Calculated formation energy, Fermi velocity and net spin moment per atom of crystals that contain nickel

This table gives the formation energy, Fermi velocity and net spin moment per atom of 8 crystals that contain nickel. The figures were calculated, using PBEsol within SIESTA 5.4.2.

| crystal | structure | formation energy (eV/atom) | mean Fermi velocity (×10⁵ m/s) | net moment per atom (μB) |
|---|---|---|---|---|
| Ni3Au | Pmmm | 0.1142 | 2.03 | 0.42 |
| Ni2Pd | P-3m1 | 0.0832 | 2.56 | 0.55 |
| CoNiCu | P3m1 | 0.0642 | 3.06 | 0.71 |
| NiPt | P-3m1 | 0.0558 | 2.32 | 0.52 |
| Ni3Pd | Cu3Au type | 0.0472 | 2.63 | 0.61 |
| ZnCo2Ni | P4/mmm | -0.0122 | 2.40 | 0.87 |
| MnNiTe2 | P-3m1 | -0.0219 | 4.42 | 0.82 |
| MnAlNi2 | Heusler | -0.3841 | 4.34 | 1.02 |

The highest Fermi velocity in the table belongs to MnNiTe2, at 4.42 ×10⁵ m/s, and the lowest to Ni3Au, at 2.03 ×10⁵ m/s. There is a tendency, rather than a strict rule, for a higher Fermi velocity to accompany a larger net spin moment per atom. The trend does not hold for CoNiCu and ZnCo2Ni. Although the Fermi velocity of CoNiCu is higher (3.06 ×10⁵ m/s against 2.40 ×10⁵ m/s), its net spin moment per atom of 0.71 μB is smaller than the 0.87 μB of ZnCo2Ni.